For 13 crystals that contain lutetium, the table gives band gaps as calculated with HSE06@PBE in GPAW 26.7.0. The crystal structures were relaxed beforehand with another method, PBE. Only the formula is needed for the mean atomic mass, so this column is not a calculated result.

```
crystal                band gap (eV)  mean atomic mass (u)
LaLuAl2O6 (P-3m1)              5.072                  46.4
LuGa3O6 (Cm)                   4.022                  48.0
BaCaLuAsO6 (P4_2/mmc)          4.875                  52.3
LaLuMgO4 (I4mm)                4.686                  57.5
LaLu2YO6 (Pm)                  5.312                  67.4
Lu3GaO6 (Cm)                   4.632                  69.1
LaLuO3 (Pnma)                  7.269                  72.4
CaLu2S4 (spinel)               3.713                  74.0
LaLuS3 (P3m1)                  3.033                  82.0
Lu2SO2 (P-3m1)                 4.171                  82.8
Cs2LaLuS4 (C2/m)               3.185                  88.5
KLuTeSe (Pmm2)                 2.499                 105.2
LaLuSe3 (P2_1/m)               2.278                 110.2
```

At the top of the range, LaLuO3 reaches a band gap of 7.269 eV. At the bottom stands LaLuSe3 with 2.278 eV. As a rule, a larger band gap goes with a lower mean atomic mass in this table. LaLuO3 runs against this: its band gap is larger than that of LuGa3O6 (7.269 eV against 4.022 eV), yet its mean atomic mass, 72.4 u, is higher than the 48.0 u of LuGa3O6. A mean band gap of 5.005 eV belongs to the 8 crystals that contain oxygen. For the remaining crystals it is 2.942 eV.